**Elastic constant C11, elastic constant C33 and elastic constant C13 of crystals of three elements**

MACE-MPA-0 calculations in MACE gave the elastic constant C11, elastic constant C33 and elastic constant C13 listed here for 14 crystals of three elements. The mean atomic mass is not a calculated result but follows from the formula.

| crystal | structure | mean atomic mass (u) | C11 (GPa) | C33 (GPa) | C13 (GPa) |
|---|---|---|---|---|---|
| MgSiO3 | R-3 | 20.08 | 412 | 338 | 74.8 |
| MgTiN2 | I-42d | 25.05 | 213 | 171 | 124.9 |
| BeGeN2 | I-42d | 27.41 | 313 | 314 | 141.1 |
| TiVN2 | P-3m1 | 31.71 | 488 | 488 | 216.8 |
| NbCr3N4 | P4/mmm | 38.12 | 271 | 289 | 70.5 |
| Zn3CdO4 | I-42m | 46.57 | 140 | 137 | 105.6 |
| Fe2Ni9Pt | P4/mmm | 69.58 | 293 | 304 | 168.6 |
| CsAg3O2 | P-3m1 | 81.42 | 27 | 17 | 3.7 |
| Pd6Si2Ge | P-6 | 85.26 | 221 | 180 | 142.4 |
| VMoTe2 | P-3m1 | 100.52 | 113 | 115 | 61.2 |
| NiPb3P4 | I-42m | 100.52 | 55 | 60 | 47.5 |
| GePb6C5 | P31m | 114.66 | 111 | 143 | 39.2 |
| CoAuSn2 | P-3m1 | 123.33 | 145 | 190 | 63.8 |
| LaTlTe2 | R-3m | 149.62 | 54 | 43 | 19.5 |

Of all entries, TiVN2 has the highest elastic constant C11 (488 GPa) and CsAg3O2 the lowest elastic constant C11 (27 GPa). Crystals with a higher elastic constant C11 mostly have a higher elastic constant C33 as well. Compare MgTiN2 and CoAuSn2: the elastic constant C11 of MgTiN2 is higher (213 GPa against 145 GPa), but its elastic constant C33 is lower (171 GPa against 190 GPa). Mean elastic constant C11: 321 GPa for the 4 crystals that contain nitrogen, 157 GPa for the others.